**Computed band gap and ionisation energy of selected films with (110) faces**

We calculated the band gap and ionisation energy of 10 films with (110) faces with PBEsol, using VASP. The results are summarized in the table.

| crystal | crystal structure | film | band gap (eV) | ionisation energy (eV) |
|---|---|---|---|---|
| Sc3Al2N5(110) | I4/mmm | 8.7 Å | 0.816 | 3.635 |
| Mg2SeS(110) | P4/mmm | 10.6 Å | 2.407 | 5.521 |
| ZnS(110) | zinc blende | 13.3 Å | 2.324 | 6.019 |
| CdS(110) | zinc blende | 14.4 Å | 1.405 | 5.968 |
| BSb(110) | zinc blende | 3.7 Å | 0.655 | 4.837 |
| Sc4AlN5(110) | I4/m | 19.6 Å | 0.364 | 3.502 |
| ZnSe(110) | – | 12 Å, Se at the surface | 1.705 | 5.667 |
| CsF(110) | rock salt | 17.1 Å | 4.458 | 5.191 |
| Sc2GaInN4(110) | P4/mmm | 4.5 Å | 0.247 | 4.050 |
| Si4SbN3O2(110) | – | 9 Å, Sb at the surface | 0.658 | 4.978 |

The band gap ranges from 0.247 eV for Sc2GaInN4(110) to 4.458 eV for CsF(110). As a rule, the band gap is larger where the ionisation energy is higher, though the trend is not strict. The trend does not hold for CdS(110) and CsF(110). Although CdS(110) has a higher ionisation energy (5.968 eV versus 5.191 eV), its band gap is smaller, at 1.405 eV compared with 4.458 eV. The same kind of exception appears for BSb(110) and Sc3Al2N5(110). Of the two, BSb(110) has the higher ionisation energy, 4.837 eV against 3.635 eV, but its band gap is smaller: 0.655 eV against 0.816 eV for Sc3Al2N5(110). The 4 crystals that contain nitrogen have a mean band gap of 0.521 eV, while the others have a mean of 2.159 eV.